## Crystals of space group P2_13: volume per atom and minimum direct gap

The following table contains the volume per atom and minimum direct gap of 10 crystals of space group P2_13. All values are calculated, using PBEsol in GPAW.

| crystal | volume per atom (Å³) | minimum direct gap (eV) |
|---|---|---|
| IrSbTe | 21.72 | 1.06 |
| K3BiO3 | 20.76 | 3.35 |
| IrSbSe | 19.64 | 1.37 |
| GeO2 | 16.16 | 3.35 |
| WSnO4 | 16.11 | 3.59 |
| SnSO | 15.58 | 0.38 |
| SiO2 | 15.27 | 5.66 |
| ZrSO | 15.17 | 3.02 |
| RuSi | 12.95 | 0.31 |
| CO2 | 11.36 | 4.18 |

- The largest minimum direct gap in the table belongs to SiO2, at 5.66 eV. The smallest belongs to RuSi, at 0.31 eV.
- No clear relation between the minimum direct gap and the volume per atom is apparent in this table.
- For the 7 entries that contain oxygen, the minimum direct gap averages 3.36 eV. The remaining entries average 0.91 eV.
- The minimum direct gap is not monotonic in the series CO2 4.18 eV, SiO2 5.66 eV, GeO2 3.35 eV, in which one element descends through its group.